# Calculated density of states near the Fermi level and Fermi velocity, elemental crystals

For 8 elemental crystals I ran LDA calculations in PySCF 2.15.1. The table gives the resulting density of states near the Fermi level and Fermi velocity. Before computing the values, I relaxed the structures with PBE.

| crystal | structure | DOS within 0.2 eV of the Fermi level (states/eV per atom) | mean Fermi velocity (×10⁵ m/s) |
|---|---|---|---|
| La | hcp | 1.84 | 3.661 |
| Ag | I4/mmm | 0.28 | 13.945 |
| Mo | bcc | 0.60 | 7.952 |
| Pd | fcc | 2.26 | 2.781 |
| Co | I4/mmm | 1.42 | 3.223 |
| Sn | I4_1/amd | 0.50 | 12.543 |
| Ti | I4/mmm | 2.02 | 3.093 |
| Si | I4_1/amd | 0.35 | 12.576 |

Ag has the highest Fermi velocity in the table, 13.945 ×10⁵ m/s. Pd has the lowest, 2.781 ×10⁵ m/s. Crystals with a higher Fermi velocity mostly have a lower density of states near the Fermi level. One exception: La has a higher Fermi velocity than Co, 3.661 ×10⁵ m/s against 3.223 ×10⁵ m/s, but its density of states near the Fermi level is higher, 1.84 states/eV per atom against 1.42 states/eV per atom.